Electron affinity, ionisation energy and minimum direct gap of films with (0001) faces

I calculated electron affinity, ionisation energy and minimum direct gap for 9 films with (0001) faces with r2SCAN, using VASP 6.6.1. The results are collected in the table below. I took the crystal structures from a previous relaxation with PBEsol.

```
crystal         crystal structure                   film  electron affinity (eV)  ionisation energy (eV)  minimum direct gap (eV)
Na3Sb(0001)              P6_3/mmc                  9.5 Å                    1.84                    2.91                    1.070
CaMg2Bi2(0001)              P-3m1                 15.2 Å                    2.69                    3.90                    1.208
Bi2O3(0001)                  R-3c                  4.6 Å                    2.53                    4.76                    2.230
Rh2O3(0001)                  R-3c                  4.6 Å                    4.72                    4.97                    0.409
Ge3N4(0001)                     –  8 Å, N at the surface                    5.11                    6.22                    1.109
In2O3(0001)                  R-3c                 14.6 Å                    4.85                    6.63                    1.782
Al2O3(0001)                  R-3c                 10.9 Å                    1.26                    6.89                    5.632
SnO2(0001)                 P3_121                  8.3 Å                    5.47                    7.71                    2.296
SiO2(0001)                 P3_221                  7.3 Å                    4.63                    8.85                    4.244
```

On the whole, a larger minimum direct gap goes with a higher ionisation energy in this table. This does not hold for CaMg2Bi2(0001) and Rh2O3(0001). Although CaMg2Bi2(0001) has the larger minimum direct gap (1.208 eV against 0.409 eV), its ionisation energy of 3.90 eV is lower than that of Rh2O3(0001), 4.97 eV. Another exception concerns Bi2O3(0001) and Ge3N4(0001): Bi2O3(0001) has the larger minimum direct gap (2.230 eV against 1.109 eV), yet its ionisation energy is lower than that of Ge3N4(0001) (4.76 eV against 6.22 eV).